### Data set: surface energy and density of states near the Fermi level of films that contain mercury

Each row holds one of 12 films that contain mercury, with its surface energy and density of states near the Fermi level as calculated by PBE in VASP.

\begin{tabular}{lrrrr}
\hline
crystal & crystal structure & film & surface energy (J/m²) & DOS within 0.2 eV of the Fermi level (states/eV per atom) \\
\hline
MgHgS2(110) & P4/mmm & 16.3 Å & 0.214 & 0.203 \\
NaHg(001) & Cmcm & 5.4 Å & 0.235 & 0.419 \\
MgHg2(110) & I4/mmm & 8.3 Å & 0.284 & 0.432 \\
CdHg(11-20) & R-3m & 7.1 Å & 0.298 & 0.308 \\
NaHg2(10-10) & P6/mmm & 9.0 Å & 0.343 & 0.353 \\
LaHg(110) & CsCl type & 16.6 Å & 0.663 & 1.331 \\
PrHg2(11-20) & P6/mmm & 5.1 Å & 0.718 & 2.505 \\
Ni2HgSi(110) & P4/mmm & 12.1 Å & 0.892 & 0.488 \\
HgPd2Pt(010) & C2/m & 7.3 Å & 1.164 & 1.114 \\
FeHgPt2(110) & P4/mmm & 4.1 Å & 1.313 & 0.758 \\
TiCo2Hg(110) & Heusler & 4.3 Å & 1.379 & 1.095 \\
Zr4CuHg(101) & P4/mmm & 6.2 Å & 1.658 & 1.383 \\
\hline
\end{tabular}

Crystals with a higher surface energy mostly have a higher density of states near the Fermi level as well. TiCo2Hg(110) breaks the pattern relative to PrHg2(11-20). Its surface energy is higher (1.379 J/m² against 0.718 J/m²), while its density of states near the Fermi level is lower (1.095 states/eV per atom against 2.505 states/eV per atom). The table's highest density of states near the Fermi level belongs to PrHg2(11-20) (2.505 states/eV per atom), its lowest to MgHgS2(110) (0.203 states/eV per atom).